The table lists gap between filled and empty levels and maximum atomic spin moment for 7 point defects in crystals that contain germanium, all calculated at the HSE06@PBE level with GPAW. The crystal structures were relaxed beforehand with LDA.

| crystal | crystal structure | defect | gap between filled and empty levels (eV) | max. spin moment of an atom (μB) |
|---|---|---|---|---|
| SiGeO4 | Pc | B-doped, cell of 24 atoms | 1.068 | 0.193 |
| SiGeN2O | Cm | N vacancy (next to 2 Ge and 1 Si), cell of 29 atoms | 1.108 | 0.119 |
| Ge3N4 | P31c | Si-doped, cell of 28 atoms | 1.410 | 0.236 |
| Tl4GeSnF12 | P-3m1 | F vacancy (next to 1 Sn), cell of 35 atoms | 1.435 | 0.260 |
| MgGeN2 | Pna2_1 | 12.5% C | 1.621 | 0.222 |
| ZrGeO4 | F222 | As-doped, +1.5% biaxial strain in the (110) plane, cell of 30 atoms | 1.793 | 0.305 |
| GeO2 | P3_221 | Ge vacancy, cell of 26 atoms | 2.277 | 0.626 |

Between B-doped SiGeO4 (1.068 eV) and the Ge vacancy in GeO2 (2.277 eV) lies the whole spread of gap between filled and empty levels in this table. Broadly, where the maximum atomic spin moment is larger, the gap between filled and empty levels is larger too. Not every pair fits. B-doped SiGeO4 has 0.193 μB for the maximum atomic spin moment and the N vacancy in SiGeN2O has 0.119 μB, but the gap between filled and empty levels of B-doped SiGeO4 (1.068 eV) is smaller than that of the N vacancy in SiGeN2O (1.108 eV).